Listed below are the longitudinal speed of sound and Young's modulus of 17 crystals that contain gallium, as calculated with SevenNet-0 in SevenNet. The mean atomic mass is not a result of the calculations. It follows directly from the chemical formula.

| crystal | structure | longitudinal speed of sound (km/s) | Young's modulus (GPa) | mean atomic mass (u) |
|---|---|---|---|---|
| ScAl3Ga2N6 | C2/m | 8.9 | 358 | 29.12 |
| YSc6GaN8 | P-1 | 8.2 | 249 | 33.78 |
| Lu2AlGaO6 | C2/m | 5.9 | 213 | 54.26 |
| AlGa3In2N6 | P1 | 6.7 | 202 | 45.82 |
| AlGaIn2O6 | P-6m2 | 6.7 | 186 | 42.23 |
| Li2AlGaO4 | C2/m | 7.3 | 177 | 21.82 |
| Y2Al2GaInN6 | P1 | 6.6 | 147 | 41.70 |
| Zn3Ga2GeO8 | Cm | 6.2 | 131 | 38.30 |
| ScTa2GaO8 | Cm | 5.0 | 104 | 50.38 |
| HfZn3Ga3 | R-3m | 3.9 | 77 | 83.40 |
| AlGa3In2P6 | P3m1 | 5.2 | 75 | 54.30 |
| Al3GaH12 | R-3m | 6.1 | 49 | 10.17 |
| Sc2GaInSe6 | R3 | 4.0 | 42 | 74.83 |
| AlGaIn2Se6 | Cm | 3.4 | 39 | 80.02 |
| Ga2CuAgTe3Se | P1 | 3.3 | 35 | 96.58 |
| AlGaTeSeS | Cc | 3.1 | 32 | 67.07 |
| LuGaIn2 | P4/mmm | 2.8 | 31 | 118.58 |

Of all entries, ScAl3Ga2N6 has the highest Young's modulus (358 GPa) and LuGaIn2 the lowest (31 GPa). Across the table, a higher longitudinal speed of sound is mostly found in crystals whose Young's modulus is higher. Against this tendency, Lu2AlGaO6 has a higher Young's modulus than Li2AlGaO4 (213 GPa against 177 GPa) but a lower longitudinal speed of sound (5.9 km/s against 7.3 km/s).